**Distance to the site's neighbours and maximum gap near the Fermi level of point defects in crystals that contain oxygen**

This table gathers 10 point defects in crystals that contain oxygen and gives the distance to the site's neighbours and maximum gap near the Fermi level of each, as PBE+D3(BJ) predicts them in GPAW.

| crystal | crystal structure | defect | mean distance to neighbours (Å) | max. gap near the Fermi level (eV) |
|---|---|---|---|---|
| SiO2 | P4_2/mnm | F-doped, cell of 24 atoms | 1.980 | 4.06 |
| HfO2 | CdI2 type | Se-doped, cell of 27 atoms | 2.655 | 3.30 |
| H2O | I4_1/amd | 25% N | 1.040 | 3.30 |
| ZrSnO4 | P-3m1 | P-doped, cell of 24 atoms | 2.580 | 1.51 |
| CrO3 | Ama2 | 25% V | 1.727 | 1.43 |
| InBrO | Pmmn | 25% S | 2.578 | 1.37 |
| SnO | Pmn2_1 | 25% F, −0.5% biaxial strain in the (010) plane | 2.409 | 1.05 |
| Ge2CO2 | I-4m2 | N-doped, −0.5% biaxial strain in the (001) plane, cell of 25 atoms | 1.895 | 0.92 |
| PtO2 | CdI2 type | Br-doped, cell of 27 atoms | 2.477 | 0.73 |
| WMoO4 | P-6m2 | 6.25% Cl | 2.471 | 0.58 |

The maximum gap near the Fermi level and the distance to the site's neighbours show no clear relation in this table. The maximum gap near the Fermi level ranges from 0.58 eV for WMoO4 with 6.25% Cl up to 4.06 eV for F-doped SiO2.